## Change in volume per atom, distance to the site's neighbours and maximum atomic spin moment for point defects in crystals that contain niobium: calculated values

Listed below are 15 point defects in crystals that contain niobium with their change in volume per atom, distance to the site's neighbours and maximum atomic spin moment. All values were calculated with PBEsol in VASP 6.6.1.

```
crystal	crystal structure	defect	change in volume (%)	mean distance to neighbours (Å)	max. spin moment of an atom (μB)
Nb4MnC2S4	P2/m	12.5% Br	6.86	2.716	3.671
LiNbCl6	R-3	W-doped, cell of 32 atoms	-0.92	2.319	0.639
LiNbO3	R3c	Pt-doped, cell of 40 atoms	-0.86	1.978	0.350
TaNbAlCo	F-43m	W-doped, cell of 32 atoms	-0.35	2.641	0.668
Li2NbCo3O8	P6_3mc	V-doped, cell of 28 atoms	1.67	1.948	1.035
Nb3Co3Si2Ge	P-6	25% Ga	0.91	2.547	0.372
NbSi2BiO8	I-4m2	P-doped, cell of 36 atoms	3.71	2.139	0.272
Ti2NbAlCo8	Pmm2	Pt-doped, cell of 24 atoms	2.28	2.457	0.003
ZrNbC2	R-3m	Mn-doped, cell of 28 atoms	-1.25	2.189	2.301
ScNbPb2O6	Amm2	16.7% N	1.53	2.137	0.476
NbMnSi	P-62m	11.1% Ga	0.62	2.489	1.067
Li2NbBiO6	R-3	Hf-doped, cell of 40 atoms	1.08	2.054	0.061
NbFeO4	I-4m2	Mg-doped, cell of 36 atoms	0.09	2.077	3.702
Li2NbAgS4	P-42m	12.5% Br	2.00	2.774	0.431
TaNbAl2O8	Cm	4.17% P	1.58	2.361	0.280
```

The distance to the site's neighbours is largest for Li2NbAgS4 with 12.5% Br (2.774 Å) and smallest for V-doped Li2NbCo3O8 (1.948 Å). No clear relation between the distance to the site's neighbours and the change in volume per atom can be seen in this table. For the 7 crystals that contain oxygen, the mean distance to the site's neighbours is 2.099 Å. For the remaining ones, it is 2.517 Å.